Crystals of three elements: minimum direct gaps

The minimum direct gaps listed here for 9 crystals of three elements are calculated values (PBEsol0, the unnamed code). Relaxation of the structures had been done earlier, with PBEsol. The mean atomic mass is given by the formula rather than calculated.

| crystal | mean atomic mass (u) | minimum direct gap (eV) |
|---|---|---|
| GaInN2 (Cm) | 53 | 2.2 |
| GaCuS2 (I-42d) | 49 | 2.7 |
| Mg3CdTe4 (P-4m2) | 87 | 3.4 |
| ScFeO3 (R32) | 30 | 4.8 |
| Sc2Si2O7 (C2/m) | 23 | 7.4 |
| Mg3ZnO4 (P4/mmm) | 25 | 6.0 |
| NbInO4 (I-4m2) | 45 | 4.5 |
| ScAlN2 (P4/mmm) | 25 | 2.4 |
| Cs4PdPt (R-3m) | 139 | 1.9 |

Sc2Si2O7 has the largest minimum direct gap in the table (7.4 eV), and Cs4PdPt has the smallest minimum direct gap (1.9 eV). Sorting by mean atomic mass roughly reverses the order by minimum direct gap, with smaller minimum direct gaps mostly among crystals of higher mean atomic mass. Not every pair fits. Although the mean atomic mass of NbInO4 is higher than that of ScAlN2 (45 u, 25 u), its minimum direct gap, 4.5 eV, is larger than the 2.4 eV of ScAlN2. If the table is split, the 4 crystals that contain oxygen come to a mean minimum direct gap of 5.7 eV, the rest to 2.5 eV.